# Calculated work function, density of states near the Fermi level and net spin moment per atom of films that contain nickel

This table covers 18 films that contain nickel. For each, it gives the work function, density of states near the Fermi level and net spin moment per atom, calculated with PBEsol in VASP 6.6.1.

| crystal | crystal structure | film | work function (eV) | DOS within 0.2 eV of the Fermi level (states/eV per atom) | net moment per atom (μB) |
|---|---|---|---|---|---|
| MnFe3NiPt(110) | P4mm | 5.4 Å | 4.780 | 1.18 | 2.228 |
| NiCu(100) | C2/m | 16.2 Å | 5.169 | 1.10 | 0.094 |
| NiPd(11-20) | R-3m | 9.3 Å | 4.716 | 1.62 | 0.520 |
| Fe2CoNi(110) | P4/mmm | 6.1 Å | 4.939 | 0.96 | 2.006 |
| MnNi2Se3(001) | – | 8 Å, Ni at the surface | 4.736 | 0.73 | 0.607 |
| FeCo2Ni2Pt(001) | – | 10 Å, Fe at the surface | 4.733 | 1.05 | 1.362 |
| FeNiF4(010) | Cmmm | 10.1 Å | 5.455 | 0.85 | 1.000 |
| Ni4Pd(100) | C2/m | 7.2 Å | 4.929 | 1.75 | 0.630 |
| Fe2NiPt(110) | Pmmm | 8.5 Å | 5.128 | 0.90 | 1.667 |
| MnGaNi2(100) | I4/mmm | 3.7 Å | 4.382 | 0.58 | 1.117 |
| CoNiCu(110) | I4mm | 8.7 Å | 4.827 | 1.02 | 0.778 |
| CoNiRu(11-20) | P3m1 | 5.1 Å | 4.571 | 1.69 | 0.709 |
| CoNiPdPt(110) | P4mm | 3.8 Å | 5.250 | 1.56 | 0.890 |
| CoNi2H3(001) | – | 11 Å, Co at the surface | 4.934 | 0.73 | 0.266 |
| FeNi4(100) | C2/m | 7.1 Å | 4.913 | 1.40 | 1.073 |
| Co2Ni2Cu(001) | Immm | 6.2 Å | 4.568 | 1.27 | 0.999 |
| FeNiB2(010) | Amm2 | 4.3 Å | 4.829 | 0.76 | 0.342 |
| Co3Ni2Ru(11-20) | P3m1 | 7.6 Å | 4.547 | 1.44 | 1.081 |

For work function, FeNiF4(010) stands at the top with 5.455 eV. MnGaNi2(100) stands at the bottom with 4.382 eV. No clear trend connects the net spin moment per atom with the work function in this set.